Calculated values of ionisation energy, minimum direct gap and electron affinity are given below for 9 films that contain titanium. All were obtained with r2SCAN using VASP. The geometries used here had been relaxed with PBEsol.

| crystal | crystal structure | film | ionisation energy (eV) | minimum direct gap (eV) | electron affinity (eV) |
|---|---|---|---|---|---|
| ZrTiO4(100) | Pmn2_1 | 3.9 Å | 7.92 | 4.73 | 3.2 |
| HfTiO4(010) | P2_1/m | 7.7 Å | 7.77 | 4.34 | 3.4 |
| TiTl2F6(11-20) | P-3m1 | 5.9 Å | 7.88 | 4.22 | 3.7 |
| TiZnO3(0001) | R-3 | 13.8 Å | 6.69 | 3.54 | 3.2 |
| TiO2(001) | rutile | 4.4 Å | 5.62 | 1.83 | 3.9 |
| ZrTiS4(010) | P2_1/m | 3.7 Å | 6.61 | 1.75 | 4.9 |
| TiSiC2(11-20) | P3m1 | 9.7 Å | 4.37 | 1.16 | 3.2 |
| TiSnS4(110) | – | 8 Å, S at the surface | 6.31 | 0.86 | 5.5 |
| Ti3Se2O4(001) | – | 7 Å, Se at the surface | 6.43 | 0.83 | 5.6 |

Where the electron affinity is larger, the minimum direct gap is, as a rule, smaller. This tendency is not followed by TiTl2F6(11-20) and TiSiC2(11-20). Although TiTl2F6(11-20) has the larger electron affinity (3.7 eV against 3.2 eV), its minimum direct gap is larger (4.22 eV against 1.16 eV).